Here are 12 point defects in crystals that contain germanium, and for each one we've got the change in volume per atom and distance to the site's neighbours, computed with PBE using GPAW.

```
crystal    crystal structure                                                             defect  change in volume (%)  mean distance to neighbours (Å)
Si3Ge                   P3m1                                         Ga-doped, cell of 36 atoms                  0.08                            2.424
GeSn             zinc blende                                         Ga-doped, cell of 32 atoms                 -1.40                            2.527
GeS                      R3m  C-doped, −3% biaxial strain in the (0001) plane, cell of 32 atoms                  1.04                            1.745
Si4Ge7Sn                  Cm                                                            8.33% P                  0.11                            2.453
ZrHfGe2S2               P4mm                                                             25% Si                 -1.23                            2.698
GeO2                P4_12_12                                         Bi-doped, cell of 24 atoms                  8.00                            2.127
BaTiGe                P4/nmm                  12.5% In, −1.6% biaxial strain in the (001) plane                  0.15                            2.869
Co4Si3Ge                  R3                                         As-doped, cell of 32 atoms                  0.14                            2.595
Ge                   diamond                                                           6.25% As                  1.81                            2.569
SiGe                      Cm                                                           8.33% Co                 -1.28                            2.280
Si5Ge                   P3m1                                                            2.5% In                  1.20                            2.552
Si3Ge4Pb                  Pm                                                           8.33% Bi                  3.30                            2.800
```

Of all the crystals listed, BaTiGe with 12.5% In comes out with the largest distance to the site's neighbours, 2.869 Å, while C-doped GeS has the smallest, 1.745 Å. If you try to line up change in volume per atom against distance to the site's neighbours here, no pattern really shows up.